For each of 17 films with (100) faces, the band gap, ionisation energy and electron affinity were calculated with PBE using Quantum ESPRESSO and are given in the table below.

| crystal | crystal structure | film | band gap (eV) | ionisation energy (eV) | electron affinity (eV) |
|---|---|---|---|---|---|
| Ti2O3(100) | Pnma | 3.9 Å | 0.50 | 4.506 | 4.006 |
| GaIn2As2P(100) | Imm2 | 6.3 Å | 0.54 | 4.989 | 4.454 |
| B2Te5(100) | I4/m | 12.0 Å | 0.60 | 5.042 | 4.444 |
| Si2Sn(100) | C2/m | 12.3 Å, H-capped | 0.60 | 4.458 | 3.860 |
| ZnHg4Te5(100) | I-4m2 | 9.3 Å | 0.66 | 4.978 | 4.320 |
| SiSn(100) | Pmm2 | 14.9 Å, H-capped | 0.67 | 4.467 | 3.800 |
| Ga2AsP(100) | Pmn2_1 | 5.9 Å | 1.00 | 5.468 | 4.468 |
| Sc4InN5(100) | I4/m | 10.8 Å | 1.18 | 3.866 | 2.687 |
| Zn5TeSeS3(100) | Imm2 | 8.0 Å | 1.41 | 5.197 | 3.786 |
| MgZn4Te4Se(100) | Imm2 | 4.4 Å | 1.89 | 5.478 | 3.586 |
| Zn4BeSe5(100) | I-4m2 | 7.9 Å | 2.00 | 5.694 | 3.698 |
| HfGeO4(100) | I-4m2 | 5.8 Å | 2.44 | 6.416 | 3.977 |
| Mg2ZnO3(100) | C2/m | 19.2 Å | 2.49 | 5.169 | 2.674 |
| LaLuO3(100) | Pnma | 6.0 Å | 3.00 | 5.184 | 2.185 |
| MgH2(100) | rutile | 13.5 Å | 3.39 | 6.108 | 2.720 |
| Si3Se2O4(100) | – | 8 Å, Se at the surface | 3.42 | 5.756 | 2.340 |
| NaTaO3(100) | Cmcm | 10.8 Å | 3.52 | 7.042 | 3.525 |

NaTaO3(100) has the highest ionisation energy in the table, 7.042 eV, and Sc4InN5(100) the lowest, 3.866 eV. As a rule, the ionisation energy is higher for the crystals whose band gap is larger. Sc4InN5(100) departs from the tendency relative to GaIn2As2P(100): a larger band gap (1.18 eV against 0.54 eV) with a lower ionisation energy (3.866 eV against 4.989 eV).